Calculated values of maximum atomic spin moment and maximum gap near the Fermi level across point defects in crystals that contain chlorine

This table summarises the maximum atomic spin moment and maximum gap near the Fermi level of 11 point defects in crystals that contain chlorine. Each value comes from a PBEsol calculation run in the unnamed code.

| crystal | crystal structure | defect | max. spin moment of an atom (μB) | max. gap near the Fermi level (eV) |
|---|---|---|---|---|
| K4BrCl3 | R-3m | Cl vacancy (site 2 of 2), +1% biaxial strain in the (0001) plane, cell of 31 atoms | 0.02 | 3.6 |
| Cs5RbCl6 | P-3m1 | Cl vacancy (site 1 of 3), cell of 35 atoms | 0.02 | 4.1 |
| Cs2PtCl6 | Fm-3m | Cs vacancy, cell of 35 atoms | 0.09 | 1.9 |
| K2PtCl4 | P4/mmm | K vacancy, cell of 27 atoms | 0.12 | 1.9 |
| Cs2PtCl3F3 | Fmm2 | Cl vacancy (site 2 of 2), cell of 35 atoms | 0.38 | 1.0 |
| LuYCl6 | – | Te-doped, sheet, cell of 32 atoms | 0.51 | 2.6 |
| BaSrIClF2 | Pm | 12.5% Te | 0.52 | 2.9 |
| Rb3Cr2Cl9 | P6_3/mmc | Cr interstitial, cell of 29 atoms | 3.52 | 0.2 |
| Na2MnCl4 | Pbam | Mn vacancy, cell of 27 atoms | 4.02 | 0.4 |
| MnNiCl4 | – | 16.7% In, sheet | 4.29 | 0.5 |
| Na6MnCl8 | Fm-3m | Cl vacancy (5-fold site), cell of 29 atoms | 4.32 | 1.3 |

The 3 crystals that contain manganese have a mean maximum atomic spin moment of 4.21 μB, compared with 0.65 μB for the rest. As a rule, though not in every case, the maximum gap near the Fermi level is smaller where the maximum atomic spin moment is larger. Compare the Cl vacancy in Na6MnCl8 with the Cr interstitial in Rb3Cr2Cl9: the former has the larger maximum atomic spin moment, at 4.32 μB against 3.52 μB, but its maximum gap near the Fermi level of 1.3 eV is larger than the 0.2 eV of the Cr interstitial in Rb3Cr2Cl9. The comparison of BaSrIClF2 with 12.5% Te with the Cs vacancy in Cs2PtCl6 also runs counter to the trend. With 0.52 μB, BaSrIClF2 with 12.5% Te has the larger maximum atomic spin moment (the value for the Cs vacancy in Cs2PtCl6 is 0.09 μB), but its maximum gap near the Fermi level of 2.9 eV is larger than the 1.9 eV obtained for the Cs vacancy in Cs2PtCl6.